For 15 crystals that contain silicon, we calculated the bulk modulus, elastic constant C44, band gap and mean nearest-neighbour distance with PW91 as implemented in SIESTA.

| crystal | structure | bulk modulus (GPa) | C44 (GPa) | band gap (eV) | mean nearest-neighbour distance (Å) |
|---|---|---|---|---|---|
| MgSiN2 | I-42d | 168 | 160.45 | 3.470 | 1.86 |
| Si2SnC3 | P3m1 | 168 | 113.84 | 0.723 | 1.94 |
| Si2PbC3 | P3m1 | 148 | 90.14 | 0.364 | 1.95 |
| OsSi | P2_13 | 203 | 145.53 | 0.484 | 2.39 |
| RuSi | P2_13 | 205 | 136.02 | 0.217 | 2.40 |
| SiGe | zinc blende | 72 | 66.50 | 0.719 | 2.44 |
| MgSiAs2 | I-42d | 59 | 41.27 | 1.334 | 2.46 |
| Ni3Si | Cu3Au type | 234 | 145.30 | 0.000 | 2.48 |
| CrSi2 | P6_422 | 185 | 143.77 | 0.341 | 2.48 |
| HfNiSi | half-Heusler | 159 | 91.85 | 0.736 | 2.51 |
| Mo3Si | Pm-3n | 250 | 106.84 | 0.000 | 2.53 |
| Mn3Si | Cu3Au type | 177 | 135.00 | 0.000 | 2.54 |
| SiSn | P3m1 | 56 | 33.64 | 0.287 | 2.55 |
| Ti2Pt2SiGe | P-4m2 | 168 | 84.45 | 0.845 | 2.57 |
| Nb3Si | Pm-3n | 183 | 65.09 | 0.000 | 2.64 |

Of all crystals listed, MgSiN2 has the highest elastic constant C44 (160.45 GPa), while SiSn has the lowest elastic constant C44 (33.64 GPa). In most cases, the crystals with the higher elastic constant C44 also have the higher bulk modulus. A departure from this pattern appears for MgSiN2 and Mo3Si. The elastic constant C44 is higher for MgSiN2 (160.45 GPa) than for Mo3Si (106.84 GPa), yet the bulk modulus is lower for MgSiN2 (168 GPa) than for Mo3Si (250 GPa).

Band gaps calculated with PW91 are usually smaller than measured ones.